**A table of volume per atom and band gap for crystals of space group R-3c**

For 10 crystals of space group R-3c, we calculated the volume per atom and band gap using PBE as implemented in VASP, and the results are collected here. The mean atomic mass is set by the formula, not by the calculations.

| crystal | volume per atom (Å³) | band gap (eV) | mean atomic mass (u) |
|---|---|---|---|
| Ca4PdO6 | 13.043 | 1.8 | 33.0 |
| AgNO3 | 13.892 | 1.7 | 34.0 |
| Sr4PdO6 | 15.220 | 1.6 | 50.3 |
| Ba4PdO6 | 17.770 | 1.3 | 68.3 |
| NiCO3 | 9.229 | 1.0 | 23.7 |
| FeBO3 | 9.346 | 0.0 | 22.9 |
| NbAl5 | 16.398 | 0.0 | 38.0 |
| Al | 17.003 | 0.0 | 27.0 |
| PrAlO3 | 10.833 | 0.0 | 43.2 |
| GaInSe3 | 24.581 | 0.0 | 84.3 |

The band gap drops steadily as one element is replaced by the next heavier one in its group (Ca4PdO6 1.8 eV, Sr4PdO6 1.6 eV, Ba4PdO6 1.3 eV). The band gap does not follow the volume per atom in any obvious way here.

PBE usually gives band gaps below the measured ones.